Data: electronic permittivity and Poisson's ratio of 14 crystals that contain potassium, each value calculated in VASP with PBEsol.

| crystal | electronic relative permittivity | Poisson's ratio |
|---|---|---|
| RbKPtCl6 (F-43m) | 3.397 | 0.267 |
| K2MgZnF6 (Fm-3m) | 2.216 | 0.274 |
| KNaSb2O6 (R3) | 3.243 | 0.267 |
| KMgHBr2 (Pmmm) | 3.400 | 0.253 |
| CsKCl2 (Cmcm) | 2.535 | 0.345 |
| K2PdC2 (P-3m1) | 5.668 | 0.308 |
| CsKCd2Cl6 (Fm-3m) | 3.439 | 0.314 |
| KLi3Br4 (Pm-3m) | 3.177 | 0.260 |
| KLaZr2O6 (P4/mmm) | 4.775 | 0.279 |
| K2SiF6 (Fm-3m) | 1.919 | 0.293 |
| CsKIBr (P4mm) | 2.724 | 0.295 |
| KCl (CsCl type) | 2.686 | 0.274 |
| KI (rock salt) | 2.949 | 0.285 |
| K2SrNb2O7 (I4/mmm) | 4.586 | 0.263 |

The highest Poisson's ratio belongs to CsKCl2 (0.345), the lowest Poisson's ratio to KMgHBr2 (0.253). Between the electronic permittivity and the Poisson's ratio there is no clear relation in this data.

Mean Poisson's ratio: 0.318 for the 3 crystals that contain caesium, 0.275 for the rest. The electronic permittivity is almost equal for KMgHBr2 and CsKCd2Cl6, at 3.400 and 3.439. Their Poisson's ratio differs clearly: 0.253 against 0.314.